Calculated values of Poisson's ratio and density for 11 crystals that contain silicon follow. All runs used PBEsol in the unnamed code. Calculations of this kind do not show whether all of these crystals can be made, and some exist only on paper.

| crystal | structure | Poisson's ratio | density (g/cm³) |
|---|---|---|---|
| ZrHfTa2Si2 | Fmm2 | 0.2262 | 11.2 |
| Fe8Si7Ge | R3 | 0.2445 | 6.9 |
| SiSn | Pmm2 | 0.2852 | 4.6 |
| CuSiAsS | R3m | 0.2897 | 4.4 |
| Zr3MoSi2 | Fmm2 | 0.2311 | 6.8 |
| MoSiC2 | P6_3mc | 0.3030 | 5.4 |
| Si11Sn | P3m1 | 0.2607 | 2.8 |
| ThSi2 | I4_1/amd | 0.3006 | 8.0 |
| Cu4SiGeTe6 | Cm | 0.3218 | 6.0 |
| SiGe4 | R-3m | 0.2105 | 4.8 |
| Ta4SiC3 | P6_3/mmc | 0.2621 | 13.4 |

No clear trend links density and Poisson's ratio across these crystals. The Poisson's ratio ranges from 0.2105 for SiGe4 to 0.3218 for Cu4SiGeTe6.